I calculated the Debye temperature and basal-plane Drude plasma energy of 9 crystals of space group R-3m with PBEsol, using the unnamed plane-wave code, and the values are collected in the table below.

| crystal | elastic Debye temperature (K) | basal-plane Drude plasma energy (eV) |
|---|---|---|
| Sc2GeTe | 328 | 2.8 |
| ScNbC2 | 792 | 3.4 |
| Ta2Al3Pt | 433 | 3.8 |
| V2AlC | 569 | 3.8 |
| ZrNbSi2 | 409 | 3.9 |
| ZrMoSi2 | 352 | 4.4 |
| Zn2InN | 311 | 5.6 |
| TaSiGe2 | 317 | 5.8 |
| Ta2Nb3 | 269 | 7.5 |

The Debye temperature ranges from 269 K for Ta2Nb3 up to 792 K for ScNbC2. There is a loose tendency for crystals with a higher basal-plane Drude plasma energy to have a lower Debye temperature. An exception I noticed is Ta2Al3Pt: its basal-plane Drude plasma energy of 3.8 eV is above the 2.8 eV of Sc2GeTe, but its Debye temperature, 433 K, is higher than the 328 K I get for Sc2GeTe.